## Calculated density, shear modulus and Debye temperature for crystals that contain lead

This file holds density, shear modulus and Debye temperature for 20 crystals that contain lead. The values come from PBEsol calculations run in VASP. Unlike the other values, the mean atomic mass does not come from the calculations. It is fixed by the formula.

| crystal | structure | density (g/cm³) | shear modulus (GPa) | mean atomic mass (u) | elastic Debye temperature (K) |
|---|---|---|---|---|---|
| SiPb2 | fluorite | 8.616 | 6.3 | 147.5 | 95.3 |
| HgPb2TeS2 | P3m1 | 7.414 | 7.4 | 134.5 | 108.1 |
| AgPb3 | Cu3Au type | 11.409 | 11.5 | 182.4 | 113.5 |
| Al2PbTe4 | I422 | 5.910 | 16.4 | 110.2 | 176.0 |
| SrYPb6 | Fm-3m | 10.220 | 17.1 | 177.5 | 141.3 |
| SrPb | P4/mmm | 7.505 | 20.5 | 147.4 | 170.9 |
| Li2PbO3 | Cmc2_1 | 5.967 | 22.3 | 44.8 | 278.3 |
| MgCdPb2P4 | I-4 | 5.314 | 23.3 | 84.4 | 234.4 |
| Pb2TeSe | P4/mmm | 8.310 | 27.8 | 155.2 | 192.7 |
| SrPbF4 | R-3m | 6.211 | 28.7 | 61.8 | 281.7 |
| LaSn2Pb | P4/mmm | 8.846 | 29.2 | 145.9 | 200.2 |
| MgPb3Se4 | Pm-3m | 7.439 | 31.1 | 120.2 | 226.1 |
| SnPb2Se2S | Immm | 7.457 | 31.3 | 120.5 | 226.7 |
| CdPbO3 | R-3 | 8.704 | 38.2 | 73.5 | 291.1 |
| RuPbO3 | cubic perovskite | 9.754 | 68.5 | 71.3 | 385.1 |
| HfTiPb2O6 | Fm-3m | 9.479 | 75.8 | 73.7 | 401.8 |
| SiGePb2O8 | Cmm2 | 7.975 | 77.5 | 53.6 | 464.6 |
| Ba2ZrPbO6 | P4/mmm | 7.322 | 82.0 | 66.9 | 446.8 |
| CaHf2PbO6 | P4/mmm | 8.533 | 83.7 | 70.0 | 435.9 |
| Si2GePbO8 | C2/m | 6.662 | 122.8 | 38.7 | 668.7 |

Among these crystals, the shear modulus of Si2GePbO8 is highest, at 122.8 GPa. The shear modulus of SiPb2 is lowest, at 6.3 GPa. The table shows a trend. Where the Debye temperature is higher, the shear modulus is mostly higher. Li2PbO3 is an exception. Its Debye temperature is higher than that of LaSn2Pb (278.3 K against 200.2 K). Yet its shear modulus is lower: 22.3 GPa against 29.2 GPa. Mean shear modulus: 71.3 GPa for the 8 crystals that contain oxygen, 20.9 GPa for the others.